Carbon vacancies: defect formation energy and density of states near the Fermi level

The table lists defect formation energy and density of states near the Fermi level for 11 carbon vacancies. All values were calculated with PBEsol in GPAW.

| crystal | crystal structure | defect | defect formation energy (eV) | DOS within 0.4 eV of the Fermi level (states/eV per atom) |
|---|---|---|---|---|
| Ge3C | P3m1 | C vacancy (site 1 of 2), cell of 31 atoms | -0.48 | 0.186 |
| WSiC2 | R3m | C vacancy (4-fold site), cell of 27 atoms | 0.28 | 0.403 |
| TiTa2C3 | I4/mmm | C vacancy (next to 5 Ta and 1 Ti), cell of 29 atoms | 0.53 | 0.306 |
| Ta3NbC4 | Pmmm | C vacancy (site 2 of 3), cell of 31 atoms | 0.54 | 0.337 |
| Ta2NbC3 | P-3m1 | C vacancy (next to 6 Ta), cell of 23 atoms | 0.70 | 0.359 |
| ScZr2CN2 | P3m1 | C vacancy, cell of 23 atoms | 1.25 | 0.248 |
| ZrHfC2 | R-3m | C vacancy, cell of 27 atoms | 1.27 | 0.199 |
| TaMoC2 | P-6m2 | C vacancy, cell of 35 atoms | 1.32 | 0.455 |
| TiTaC | P3m1 | C vacancy, cell of 26 atoms | 2.41 | 0.744 |
| Ta3WC2 | P3m1 | C vacancy (next to 3 Ta and 3 W), cell of 23 atoms | 2.66 | 0.494 |
| YB2C2 | P4/mbm | C vacancy, cell of 39 atoms | 3.33 | 0.176 |

The defect formation energy does not follow the density of states near the Fermi level in any clear way in these data. The 6 crystals that contain tantalum have a mean density of states near the Fermi level of 0.449 states/eV per atom. The others have a mean density of states near the Fermi level of 0.242 states/eV per atom. The C vacancy in TiTaC has the highest density of states near the Fermi level in the table, 0.744 states/eV per atom. The C vacancy in YB2C2 has the lowest density of states near the Fermi level, 0.176 states/eV per atom. The energies listed assume neutral defects and the pure elements as the source and sink of atoms.